We ran r2SCAN calculations in VASP 6.6.1 on 12 crystals that contain zinc and collected their density, mean nearest-neighbour distance and band gap in the table below.

| crystal | structure | density (g/cm³) | mean nearest-neighbour distance (Å) | band gap (eV) |
|---|---|---|---|---|
| LuMgZn2 | Heusler | 7.4 | 2.89 | 0.000 |
| Zn2Al5 | C2/m | 4.0 | 2.78 | 0.000 |
| SrZnAl2As | P3m1 | 4.0 | 2.66 | 0.000 |
| Zn2GaCuTe4 | I-42m | 5.8 | 2.60 | 1.129 |
| ZnSnPbSe4 | I-4 | 5.3 | 2.57 | 0.864 |
| ZnBeSe2 | P-4m2 | 4.8 | 2.31 | 3.016 |
| ZnBe3Se4 | P-43m | 4.6 | 2.28 | 3.169 |
| ZnP4 | P4_12_12 | 3.4 | 2.24 | 1.167 |
| ZnPbO2 | P4mm | 7.4 | 2.10 | 1.806 |
| SrZn2N2 | P2/m | 5.5 | 2.09 | 0.000 |
| MgZn3O4 | P-4m2 | 5.0 | 1.97 | 1.696 |
| Zn2CuO3 | P3m1 | 5.7 | 1.95 | 0.000 |

Knowing the density of a crystal here does not tell you much about its mean nearest-neighbour distance.